## A computational survey of density of states near the Fermi level and work function in films with (100) faces

Using the unnamed code at the r2SCAN level, we have calculated the density of states near the Fermi level and work function of 12 films with (100) faces. The results are collected in the table below. All structures had been optimised with LDA before the present calculations.

```
crystal         crystal structure                    film  DOS within 0.2 eV of the Fermi level (states/eV per atom)  work function (eV)
Ir5Ru(100)                   C2/m                   8.8 Å                                                      0.819                 5.4
TaNbN2(100)                  Imm2                   4.4 Å                                                      0.748                 4.1
CoGe(100)                    C2/m                   5.6 Å                                                      0.705                 4.5
Cu3Pt(100)                   P2/m                   4.2 Å                                                      0.637                 5.3
ZrHfC(100)                 Pmn2_1                  10.0 Å                                                      0.626                 3.1
TiCoNiSi6(100)               I4mm                   5.4 Å                                                      0.438                 4.7
HfAl3(100)                 I4/mmm                   9.8 Å                                                      0.338                 4.4
Hf4CN2(100)                I4/mmm                   4.5 Å                                                      0.332                 2.8
Mn2SeO3(100)                    –  9 Å, Se at the surface                                                      0.296                 5.5
SrLaCuO4(100)                I4mm                   7.6 Å                                                      0.250                 3.7
Ti5WC6(100)                  C2/m                  19.2 Å                                                      0.235                 4.0
Mn2SO3(100)                     –   9 Å, S at the surface                                                      0.132                 6.1
```

- The largest work function in the table belongs to Mn2SO3(100) (6.1 eV), and the smallest to Hf4CN2(100) (2.8 eV).
- The data provide no clear evidence of a correlation between the work function and the density of states near the Fermi level.
- A mean work function of 3.3 eV is obtained for the 3 crystals that contain carbon, as opposed to 4.9 eV for the rest of the set.